Below are the minimum optical phonon frequency and elastic constant C11 of 13 crystals of space group P4/nmm, all calculated with PET-OMat-S in UPET.

```
crystal     min. optical phonon at Γ (cm⁻¹)  C11 (GPa)
ZnCr4Ga                                  57     161.76
LiZrSiP                                 121     229.79
TaRuN                                    70     493.23
ThPb2                                    34      89.03
NaAgSe                                   50      65.50
CoRu                                    146     392.36
ZrTiGe                                  100     122.13
CuAuSb                                   43     111.06
NiPd2IrGe2                               25     188.59
YTiSn                                    78      97.55
CaMnZn                                   97      56.43
NiMo                                     37     264.80
LiScC2                                  177     189.18
```

Of all the crystals here, LiScC2 has the highest minimum optical phonon frequency (177 cm⁻¹) and NiPd2IrGe2 the lowest (25 cm⁻¹). For these crystals, the minimum optical phonon frequency does not follow the elastic constant C11 in any obvious way. Take NiPd2IrGe2 and LiScC2. Their elastic constant C11 is almost equal (188.59 GPa against 189.18 GPa), while their minimum optical phonon frequency differs clearly (25 cm⁻¹ against 177 cm⁻¹).